## Crystals with the zinc-blende structure, calculated shear modulus, transverse speed of sound and effective electron mass

The table below lists the shear modulus, transverse speed of sound and effective electron mass of 15 crystals with the zinc-blende structure, calculated with LDA in CP2K 2026.2.

\begin{tabular}{lrrr}
\hline
crystal & shear modulus (GPa) & transverse speed of sound (km/s) & electron mass (mₑ) \\
\hline
BN & 405.30 & 10.6 & 0.39 \\
SiC & 200.68 & 7.8 & 0.28 \\
BP & 171.91 & 7.5 & 0.30 \\
BAs & 135.44 & 5.0 & 0.29 \\
GaN & 109.97 & 4.2 & 0.17 \\
SiGe & 62.25 & 3.9 & 0.26 \\
GaP & 56.39 & 3.6 & 0.31 \\
AlP & 49.35 & 4.5 & 0.31 \\
GaAs & 45.95 & 2.9 & 0.02 \\
AlAs & 42.78 & 3.4 & 0.41 \\
ZnO & 39.72 & 2.6 & 0.12 \\
ZnS & 37.33 & 2.9 & 0.16 \\
InP & 33.88 & 2.6 & 0.04 \\
CdS & 18.25 & 1.9 & 0.10 \\
CdSe & 16.48 & 1.7 & 0.04 \\
\hline
\end{tabular}

As a tendency, a larger effective electron mass went with a higher transverse speed of sound in this table. The trend did not hold for AlAs and SiC: AlAs had the larger effective electron mass (0.41 mₑ, against 0.28 mₑ for SiC), but its transverse speed of sound, 3.4 km/s, was lower than that of SiC, 7.8 km/s.